# Calculated transverse speed of sound, density and Young's modulus of elemental crystals

Calculations with SevenNet-0 in SevenNet gave the transverse speed of sound, density and Young's modulus of 7 elemental crystals, which are collected in the table below.

```json
[
  {"crystal": "Ta (bcc)", "transverse speed of sound (km/s)": 0.8, "density (g/cm³)": 16.416, "Young's modulus (GPa)": 31.8},
  {"crystal": "W (bcc)", "transverse speed of sound (km/s)": 1.3, "density (g/cm³)": 18.807, "Young's modulus (GPa)": 90.9},
  {"crystal": "Ti (hcp)", "transverse speed of sound (km/s)": 1.4, "density (g/cm³)": 4.566, "Young's modulus (GPa)": 25.9},
  {"crystal": "Bi (Pm-3m)", "transverse speed of sound (km/s)": 1.4, "density (g/cm³)": 9.840, "Young's modulus (GPa)": 53.0},
  {"crystal": "Sn (diamond)", "transverse speed of sound (km/s)": 1.5, "density (g/cm³)": 5.380, "Young's modulus (GPa)": 32.2},
  {"crystal": "Mn (fcc)", "transverse speed of sound (km/s)": 2.3, "density (g/cm³)": 8.450, "Young's modulus (GPa)": 126.7},
  {"crystal": "C (diamond)", "transverse speed of sound (km/s)": 8.8, "density (g/cm³)": 3.503, "Young's modulus (GPa)": 667.3}
]
```

The density and the transverse speed of sound generally moved in opposite directions: a higher density mostly went with a lower transverse speed of sound. This tendency did not hold for Mn and Ti. Although Mn had the higher density (8.450 g/cm³ against 4.566 g/cm³), its transverse speed of sound of 2.3 km/s was higher than the 1.4 km/s of Ti. Of the crystals in the table, W had the highest density, at 18.807 g/cm³, and C the lowest, at 3.503 g/cm³.